### Calculated maximum zone-centre phonon frequency without LO shift, density and mean nearest-neighbour distance of crystals that contain cobalt

For this report I calculated the maximum zone-centre phonon frequency without LO shift, density and mean nearest-neighbour distance of 6 crystals that contain cobalt, using CHGNet 0.3.0 in the chgnet package, and the results are gathered in the table below.

| crystal | max. phonon at Γ, no LO shift (cm⁻¹) | density (g/cm³) | mean nearest-neighbour distance (Å) |
|---|---|---|---|
| CoNi (P4/mmm) | 236.8 | 9.1 | 2.45 |
| TiCo2 (cubic Laves) | 289.9 | 7.5 | 2.48 |
| Sr2TiCoO6 (P4/mmm) | 604.0 | 5.3 | 2.10 |
| MgCdCo4O6 (Cm) | 413.1 | 5.0 | 2.01 |
| MgCdCo4O6 (P3m1) | 413.6 | 5.0 | 2.01 |
| CoNiSi4 (P4/mmm) | 333.4 | 4.9 | 2.32 |

Looking at the maximum zone-centre phonon frequency without LO shift, the two ends of the range are Sr2TiCoO6 at 604.0 cm⁻¹ and CoNi at 236.8 cm⁻¹. In most cases a larger mean nearest-neighbour distance goes with a lower maximum zone-centre phonon frequency without LO shift. Sr2TiCoO6 and MgCdCo4O6 (Cm) are a case where the tendency fails, since Sr2TiCoO6 has the larger mean nearest-neighbour distance (2.10 Å compared with 2.01 Å) but a maximum zone-centre phonon frequency without LO shift that is higher (604.0 cm⁻¹ compared with 413.1 cm⁻¹).